## Change in volume per atom and distance to the site's neighbours, computed for point defects in crystals that contain aluminium

The following table gives change in volume per atom and distance to the site's neighbours for 6 point defects in crystals that contain aluminium, as calculated by MACE 0.3.16 at the MACE-MPA-0 level.

| crystal | crystal structure | defect | change in volume (%) | mean distance to neighbours (Å) |
|---|---|---|---|---|
| ThAl2Au2 | P4/nmm | 10% La | 0.370 | 3.407 |
| Al2Cu | I4/mcm | 25% Sb | 12.259 | 3.078 |
| Nb2AlC | P6_3/mmc | Si-doped, −0.75% biaxial strain in the (0001) plane, cell of 32 atoms | -0.888 | 2.948 |
| Al3Pd4Ge | R3 | Si-doped, cell of 32 atoms | -0.634 | 2.789 |
| AlGaInN3 | Cm | Cd-doped, cell of 36 atoms | 0.118 | 2.232 |
| Al2O3 | R-3 | 25% Ge | 12.767 | 2.133 |

Of all entries, Al2O3 with 25% Ge has the largest change in volume per atom, at 12.767 %, and Si-doped Nb2AlC the smallest, at -0.888 %. The values of distance to the site's neighbours give no clear indication of change in volume per atom here.